Tabulated band gap and effective electron mass of crystals of space group P3m1

Calculations with WC in GPAW 26.7.0 provided the band gap and effective electron mass of 6 crystals of space group P3m1, which are listed in the table below. All calculations start from structures relaxed beforehand with PBEsol. The mean atomic mass requires no calculation, since it is determined by the formula alone.

```
crystal    band gap (eV)  mean atomic mass (u)  electron mass (mₑ)
Pb3TeSeS           0.380                143.37                0.12
CdPbTeSe           0.545                131.55                0.33
MgZn2Se3           1.416                 65.33                0.11
Ba2NiPtO6          0.806                 62.44                2.15
LiCuBrCl           0.995                 46.46                0.29
Si3GeC4            1.901                 25.62                0.35
```

Of all entries, Si3GeC4 shows the largest band gap and Pb3TeSeS the smallest, with values of 1.901 eV and 0.380 eV. The table shows a tendency for the mean atomic mass to be lower in crystals whose band gap is larger. One counterexample is MgZn2Se3, whose band gap of 1.416 eV is larger than that of Ba2NiPtO6 (0.806 eV). Its mean atomic mass of 65.33 u is nevertheless higher than the 62.44 u found for Ba2NiPtO6.